## Volume per atom, formation energy and maximum atomic spin moment of crystals of space group I4/mmm that contain lead, calculated values

Using VASP at the PBE level, I obtained the volume per atom, formation energy and maximum atomic spin moment of 7 crystals of space group I4/mmm that contain lead, as listed below. The column of mean atomic mass needs no calculation, since the formula determines it.

| crystal | volume per atom (Å³) | formation energy (eV/atom) | mean atomic mass (u) | max. spin moment of an atom (μB) |
|---|---|---|---|---|
| BaMnPb2 | 33.39 | -0.06 | 151.7 | 3.80 |
| SrMnPb2 | 30.34 | -0.04 | 139.2 | 3.76 |
| LaMnPb2 | 27.77 | -0.18 | 152.1 | 3.77 |
| CaMnPb2 | 27.07 | -0.03 | 127.4 | 3.73 |
| Lu12Fe2Pb3 | 26.11 | -0.23 | 166.6 | 0.86 |
| CaMn2Pb2 | 25.41 | 0.16 | 112.9 | 3.68 |
| Lu12MnFe2Pb2 | 25.11 | -0.21 | 157.7 | 0.04 |

In most cases, the crystal with the larger maximum atomic spin moment also has the larger volume per atom. The tendency does not hold for LaMnPb2 and SrMnPb2: although the maximum atomic spin moment of LaMnPb2 (3.77 μB) is larger than that of SrMnPb2 (3.76 μB), the volume per atom of LaMnPb2 (27.77 Å³) is smaller than that of SrMnPb2 (30.34 Å³). In the series CaMnPb2 3.73 μB, SrMnPb2 3.76 μB, BaMnPb2 3.80 μB, one element moves down its group and the maximum atomic spin moment increases every time. The maximum atomic spin moment ranges from 0.04 μB for Lu12MnFe2Pb2 up to 3.80 μB for BaMnPb2.